Table of calculated minimum direct gap, effective hole mass and effective electron mass: crystals that contain sodium

This table gives calculated values, not measured ones: the minimum direct gap, effective hole mass and effective electron mass of 7 crystals that contain sodium, obtained with mBJ in VASP 6.6.1. The crystal structures come from a prior relaxation with PBE.

```json
[
  {"crystal": "NaLiSe2 (P6_3/mmc)", "minimum direct gap (eV)": 1.2, "hole mass (mₑ)": 0.881, "electron mass (mₑ)": 0.4},
  {"crystal": "Na2CaIN (P4/mmm)", "minimum direct gap (eV)": 1.4, "hole mass (mₑ)": 0.793, "electron mass (mₑ)": 0.3},
  {"crystal": "Na2AlInSi4O12 (C2)", "minimum direct gap (eV)": 6.5, "hole mass (mₑ)": 3.362, "electron mass (mₑ)": 0.5},
  {"crystal": "NaLaPb2O6 (I-42m)", "minimum direct gap (eV)": 0.5, "hole mass (mₑ)": 0.797, "electron mass (mₑ)": 0.3},
  {"crystal": "Na3IO (Pm-3m)", "minimum direct gap (eV)": 3.8, "hole mass (mₑ)": 2.598, "electron mass (mₑ)": 0.4},
  {"crystal": "NaLiTe2 (P6_3/mmc)", "minimum direct gap (eV)": 0.5, "hole mass (mₑ)": 0.579, "electron mass (mₑ)": 0.3},
  {"crystal": "NaLiNb2O6 (R3)", "minimum direct gap (eV)": 4.0, "hole mass (mₑ)": 4.000, "electron mass (mₑ)": 1.8}
]
```

Averaged over the 4 crystals that contain oxygen, the minimum direct gap is 3.7 eV, compared with 1.0 eV for the rest. In general, the minimum direct gap rises with the effective electron mass, although not in every case. Counter to this tendency, the minimum direct gap of NaLiSe2 (1.2 eV) is smaller than that of Na2CaIN (1.4 eV), even though the effective electron mass of NaLiSe2 is larger (0.4 mₑ vs 0.3 mₑ).